## Calculated values of volume per atom and density for crystals of space group P4_2/nnm

Using VASP 6.6.1, PBE calculations were carried out for 7 crystals of space group P4_2/nnm. The table holds their calculated volume per atom and density. The mean atomic mass in the table was not a calculated result but followed from the formula.

| crystal | volume per atom (Å³) | density (g/cm³) | mean atomic mass (u) |
|---|---|---|---|
| AlO2 | 11.1 | 3.0 | 19.66 |
| InO2 | 15.8 | 5.2 | 48.94 |
| ZrB2 | 17.8 | 3.5 | 37.61 |
| NbP2 | 20.5 | 4.2 | 51.62 |
| PtS2 | 23.4 | 6.1 | 86.40 |
| Sb2Se3 | 30.7 | 5.2 | 96.09 |
| MgSe2 | 31.5 | 3.2 | 60.75 |

Across the table, the volume per atom ranged from 11.1 Å³ for AlO2 to 31.5 Å³ for MgSe2. Crystals with a larger volume per atom mostly had a higher mean atomic mass as well. ZrB2 (volume per atom 17.8 Å³, mean atomic mass 37.61 u) and InO2 (volume per atom 15.8 Å³, mean atomic mass 48.94 u) did not fit: the crystal with the larger volume per atom had the lower mean atomic mass.